## Lattice parameter b, lattice parameter c and mean nearest-neighbour distance of crystals of space group P2_12_12 that contain oxygen

For 6 crystals of space group P2_12_12 that contain oxygen, the lattice parameter b, lattice parameter c and mean nearest-neighbour distance were computed at the rigid-ion Morse level with LAMMPS. The table gives the results.

```
crystal   b (Å)   c (Å)  mean nearest-neighbour distance (Å)
ZrTiO4   5.2053  5.6441                                 1.97
GeSnO4   5.0340  5.5020                                 1.90
ZrGeO4   5.1454  5.5375                                 1.90
SnSiO4   5.0397  5.3424                                 1.80
ZrSiO4   5.1626  5.3666                                 1.80
SiGeO4   4.6523  5.2766                                 1.78
```

The lattice parameter c is largest for ZrTiO4 at 5.6441 Å and smallest for SiGeO4 at 5.2766 Å. In most pairs of crystals, the one with the larger mean nearest-neighbour distance also has the larger lattice parameter c. Averaged over the 3 crystals that contain silicon, the lattice parameter c is 5.3285 Å. The remaining crystals average 5.5612 Å.